Calculated effective electron mass and minimum direct gap of crystals of three elements

This section reports the effective electron mass and minimum direct gap of 12 crystals of three elements. The values were computed at the LDA level using PySCF 2.15.1. The crystal structures had been relaxed with PBEsol before these calculations. The mean atomic mass is determined by the formula and does not depend on the calculations.

```
crystal,structure,electron mass (mₑ),mean atomic mass (u),minimum direct gap (eV)
AlBP2,P3m1,0.280,25,1.24
Ti2N2O,Cmc2_1,0.904,28,2.07
HfSi5N8,F-43m,0.494,31,3.42
LiMgAs,half-Heusler,0.129,35,1.63
ZrGeO4,Cmmm,0.358,38,1.16
TiNiSi,half-Heusler,0.862,45,1.24
Al4As3P,Pmm2,0.299,45,1.38
B3Sb2P,P3m1,0.345,51,1.07
BaHF,half-Heusler,1.584,52,3.65
Li3BiSe3,R3c,0.620,67,2.29
Cd2SeS,R3m,0.059,84,0.45
Li3BiTe3,R3c,0.360,88,1.68
```

The effective electron mass ranges from 0.059 mₑ for Cd2SeS to 1.584 mₑ for BaHF. In general, the minimum direct gap rises with the effective electron mass, though not in every case. The tendency does not hold for ZrGeO4 and LiMgAs: ZrGeO4 has the larger effective electron mass, 0.358 mₑ against 0.129 mₑ, but a smaller minimum direct gap, 1.16 eV against 1.63 eV.